You'll find 11 point defects in crystals that contain selenium listed below together with their outward shift of the neighbours and maximum shift of a host atom, each calculated with PET-OMAD-S using UPET.

```
crystal     crystal structure                                                       defect  mean outward shift of neighbours (Å)  max. shift of a host atom (Å)
HgSe                   P3_121                          Se-on-Hg antisite, cell of 24 atoms                                  0.15                          0.493
ZnCd3Se4                P-43m                          Zn-on-Cd antisite, cell of 32 atoms                                 -0.15                          0.152
SnPb3Se4                Pm-3m                                 Sn vacancy, cell of 31 atoms                                  0.15                          0.146
Bi4P2Te5Se               P3m1                   Bi vacancy (site 1 of 4), cell of 35 atoms                                 -0.04                          0.169
Zn5Se2S3                  R3m                    S vacancy (site 1 of 3), cell of 29 atoms                                 -0.14                          0.680
Ge2SeS                      –   Ge vacancy (next to 1 S and 2 Se), sheet, cell of 31 atoms                                  0.07                          0.222
Pb4Te3Se                 R-3m            Se-on-Te antisite (site 2 of 2), cell of 32 atoms                                 -0.10                          0.104
Zn7HgSe2S6                 Cm                   Zn vacancy (site 5 of 7), cell of 31 atoms                                 -0.12                          0.274
Hg2TeSe                  P3m1  Se-on-Hg antisite (next to 1 Se and 3 Te), cell of 36 atoms                                  0.05                          0.268
Sc5As4Se                 I4/m         Sc vacancy (next to 5 As and 1 Se), cell of 29 atoms                                 -0.01                          0.052
Pb4Te2SeS                C2/m                           S-on-Se antisite, cell of 32 atoms                                 -0.06                          0.070
```

The maximum shift of a host atom ranges from 0.052 Å for the Sc vacancy in Sc5As4Se up to 0.680 Å for the S vacancy in Zn5Se2S3. There is no obvious link between the outward shift of the neighbours and the maximum shift of a host atom here.